This table holds the mean nearest-neighbour distance and surface energy of 17 films that contain mercury. The numbers come from PET-OMAD-S calculations run in UPET 0.3.1.

```
crystal             crystal structure    film  mean nearest-neighbour distance (Å)  surface energy (J/m²)
ZnHgO2(11-20)                    P3m1   6.8 Å                                 1.94                  0.412
Hg3Te2Se(11-20)                  P3m1   9.0 Å                                 2.69                  0.137
MgHgTe2(11-20)                    R3m   9.2 Å                                 2.75                  0.240
ZnHgSeS(11-20)                    R3m   8.1 Å                                 2.38                  0.188
Cd2Hg2Te3Se(11-20)                R3m   9.3 Å                                 2.70                  0.191
ZnCd2Hg2S5(010)                    Cm   4.1 Å                                 2.37                  0.284
Be2Cd2HgTe5(11-20)                R3m   4.3 Å                                 2.55                  0.182
Zn3CdHgS5(11-20)                  R3m   7.8 Å                                 2.33                  0.335
Hg2SeS(010)                        Cm   8.5 Å                                 2.51                  0.158
HgSn3(0001)                  P6_3/mmc   8.2 Å                                 3.19                  0.319
Cd2HgS3(11-20)                   P3m1   8.3 Å                                 2.47                  0.344
Li3Hg(110)                      Fm-3m   6.9 Å                                 2.72                  0.589
HgSe(110)                 zinc blende   4.3 Å                                 2.57                  0.150
CdHg2Se2S(100)                 Cmc2_1  19.2 Å                                 2.56                  0.162
Cd4HgS5(100)                    I-4m2   8.4 Å                                 2.47                  0.372
MgHg2Te2Se(100)                 I-4m2   6.9 Å                                 2.69                  0.240
HgCdSe2(11-20)                   P3m1   8.7 Å                                 2.59                  0.221
```

Hg3Te2Se(11-20) has the lowest surface energy of all entries. Li3Hg(110) has the highest surface energy. Plot surface energy against mean nearest-neighbour distance for these crystals. The points show no clear pattern.